The table lists 10 crystals that contain manganese together with their formation energy and net spin moment per atom, as calculated with PBE in VASP 6.6.1. The mean atomic mass is not a calculated result. It follows directly from the formula.

| crystal | formation energy (eV/atom) | mean atomic mass (u) | net moment per atom (μB) |
|---|---|---|---|
| Lu9MnW4 (P6_3/mmc) | 0.20 | 168.9 | 0.000 |
| YMnNi2Pb2 (Amm2) | −0.06 | 112.6 | 0.218 |
| Mn3SnC (R-3m) | −0.08 | 59.1 | 0.000 |
| V3Mn2CoC (Fd-3m) | −0.23 | 47.7 | 0.478 |
| Mn2CuSi2 (Pmma) | −0.24 | 45.9 | 0.000 |
| Mn3NiSi2 (Pmc2_1) | −0.32 | 46.6 | 0.974 |
| Mn4Co11Si5 (R-3m) | −0.41 | 50.4 | 1.189 |
| Hf4Mn4Ge7 (I4/mmm) | −0.48 | 96.1 | 0.431 |
| Y3Mn2Si3 (Cmcm) | −0.65 | 57.6 | 0.000 |
| Ca2MnHgO4 (P4/mmm) | −2.04 | 50.0 | 0.000 |

We see no clear relation between the net spin moment per atom and the mean atomic mass in this table.

Not every crystal in this list is known to be makeable, and calculations like these cannot tell us. Some exist only on paper.